Computed mean nearest-neighbour distances for crystals of space group R-3m

The table below lists the mean nearest-neighbour distances of 13 crystals of space group R-3m, calculated with CHGNet 0.3.0 in the chgnet package. Unlike the other columns, the mean atomic mass is obtained from the formula rather than from the calculations.

```
crystal     mean nearest-neighbour distance (Å)  mean atomic mass (u)
Sr2BrN                                   2.8063                  67.3
GaInP2                                   2.6537                  61.6
RbLaO2                                   2.6155                  64.1
Cu                                       2.5488                  63.5
AlNi                                     2.4866                  42.8
Fe3Co2                                   2.4361                  57.1
NdOF                                     2.4310                  59.7
Sc2Hf2InN5                               2.2737                  63.2
Sc3InN4                                  2.2714                  38.2
Ti4C3N                                   2.1479                  30.2
TaAlO4                                   2.0215                  45.3
Li4Co3RuO8                               2.0076                  27.1
Ga3NO3                                   1.9414                  38.7
```

The mean nearest-neighbour distance and the mean atomic mass tend to rise together: where the mean nearest-neighbour distance is larger, the mean atomic mass is mostly higher too. AlNi and Sc2Hf2InN5 run against this tendency. AlNi has the larger mean nearest-neighbour distance of the two (2.4866 Å and 2.2737 Å), while its mean atomic mass is lower (42.8 u and 63.2 u). TaAlO4 and Li4Co3RuO8 have nearly the same mean nearest-neighbour distance, 2.0215 Å and 2.0076 Å, but clearly different values of mean atomic mass, 45.3 u and 27.1 u.